## Numerical experiment: maximum atomic spin moment and maximum gap near the Fermi level of point defects in crystals that contain sodium

Recorded below are the maximum atomic spin moment and maximum gap near the Fermi level of 16 point defects in crystals that contain sodium. Every value was calculated with PBEsol using Quantum ESPRESSO.

| crystal | crystal structure | defect | max. spin moment of an atom (μB) | max. gap near the Fermi level (eV) |
|---|---|---|---|---|
| NaRhO2 | R-3m | H interstitial, cell of 29 atoms | 0.370 | 0.50 |
| NaLi3H8N4 | I-4 | Li vacancy (6-fold site), cell of 31 atoms | 0.136 | 1.80 |
| NaMnO2 | P-1 | Li interstitial, cell of 25 atoms | 3.464 | 1.07 |
| Na2PdC2 | P-3m1 | Rh-doped, cell of 30 atoms | 0.420 | 0.32 |
| NaNO2 | Imm2 | C-doped, cell of 32 atoms | 0.142 | 1.31 |
| Na2Te | antifluorite | Na-on-Te antisite, cell of 24 atoms | 0.058 | 0.63 |
| Na3CuO2 | Ibam | Cu vacancy, cell of 23 atoms | 0.149 | 1.63 |
| NaCuO | I4/mmm | Cu vacancy, cell of 35 atoms | 0.163 | 1.40 |
| NaLiNb2O6 | R3 | Li-on-Nb antisite (site 1 of 2), cell of 40 atoms | 0.663 | 2.09 |
| Na2ZnBr4 | Pnma | Br vacancy (site 1 of 3), cell of 27 atoms | 0.219 | 2.26 |
| NaLiTa2O6 | R3 | Ti-doped, cell of 40 atoms | 0.124 | 3.07 |
| NaHF2 | R-3m | Pt-doped, cell of 32 atoms | 0.710 | 1.13 |
| NaBF4 | Cmcm | F vacancy (site 2 of 2), cell of 35 atoms | 0.139 | 5.04 |
| Na3LiS4 | P3m1 | 4.17% N | 0.377 | 0.45 |
| Na2HCl | R-3m | Se-doped, −0.8% biaxial strain in the (0001) plane, cell of 28 atoms | 0.533 | 3.42 |
| NaCl | rock salt | S-doped, cell of 54 atoms | 0.639 | 3.87 |

Whether the maximum atomic spin moment is high or low tells little about the maximum gap near the Fermi level of these crystals. No crystal in the table exceeds the F vacancy in NaBF4 in maximum gap near the Fermi level (5.04 eV), and none falls below Rh-doped Na2PdC2 (0.32 eV).